# Point defects in crystals that contain tellurium compared by change in volume per atom and distance to the site's neighbours

For 9 point defects in crystals that contain tellurium, change in volume per atom and distance to the site's neighbours were calculated with PET-OMat-S+D3(BJ) in UPET and are tabulated below.

```
crystal      crystal structure                      defect  change in volume (%)  mean distance to neighbours (Å)
BiSb3Te4Se2                 P1  Cl-doped, cell of 30 atoms                   1.1                             2.96
Ga2In2Te3S                P3m1  Pb-doped, cell of 32 atoms                   0.6                             2.95
Sb4Te3Se3                   Pm  Pb-doped, cell of 40 atoms                   0.4                             3.12
Ga2TeSe                   P3m1  Cd-doped, cell of 32 atoms                   0.3                             2.72
BiSb3Te6                    Cm  Sc-doped, cell of 30 atoms                  -0.4                             2.95
ZnTe               zinc blende  Rh-doped, cell of 32 atoms                  -0.7                             2.56
Bi2Te3                    R-3m  Mn-doped, cell of 35 atoms                  -1.8                             2.88
BiSbTe2Se                   Pm                       25% P                  -7.2                             2.72
Te                      P3_121                     11.1% P                  -8.3                             2.60
```

Distance to the site's neighbours and change in volume per atom tend to increase together across the table. An exception is BiSbTe2Se with 25% P: its distance to the site's neighbours is larger than that of Rh-doped ZnTe (2.72 Å against 2.56 Å), yet its change in volume per atom is smaller (-7.2 % against -0.7 %). The distance to the site's neighbours ranges from 2.56 Å for Rh-doped ZnTe to 3.12 Å for Pb-doped Sb4Te3Se3.